Density and volume per atom across crystals that contain tin

UPET 0.3.1 calculations with PET-MAD-S 1.6 give the density and volume per atom of the 9 crystals that contain tin listed here. The mean atomic mass requires no calculation beyond the formula.

| crystal | density (g/cm³) | mean atomic mass (u) | volume per atom (Å³) |
|---|---|---|---|
| TiSnO4 (I4_1md) | 5.66 | 38 | 11.27 |
| SnO2 (Fd-3m) | 2.94 | 50 | 28.40 |
| GeSnN2 (Ima2) | 6.59 | 55 | 13.82 |
| ZrSnN2 (Ima2) | 5.73 | 59 | 17.24 |
| Si4Ge7Sn (Cm) | 4.48 | 62 | 22.84 |
| SiGe3Sn2 (Cm) | 5.09 | 81 | 26.29 |
| Sn3SeS2 (P-3m1) | 5.40 | 83 | 25.60 |
| Ni2AuSn (Cmcm) | 12.43 | 108 | 14.46 |
| CuAu2Sn (Heusler) | 13.58 | 144 | 17.61 |

- Among these crystals, SnO2 shows the largest volume per atom and TiSnO4 the smallest, with 28.40 Å³ and 11.27 Å³.
- Where the volume per atom is larger, the density is usually lower.
- The trend does not hold for CuAu2Sn and TiSnO4: with a larger volume per atom (17.61 Å³ against 11.27 Å³), CuAu2Sn has a higher density (13.58 g/cm³ against 5.66 g/cm³).
- Although CuAu2Sn has the larger volume per atom, it is the denser of the two. Its atoms are heavier on average, 144 u against 38 u for TiSnO4.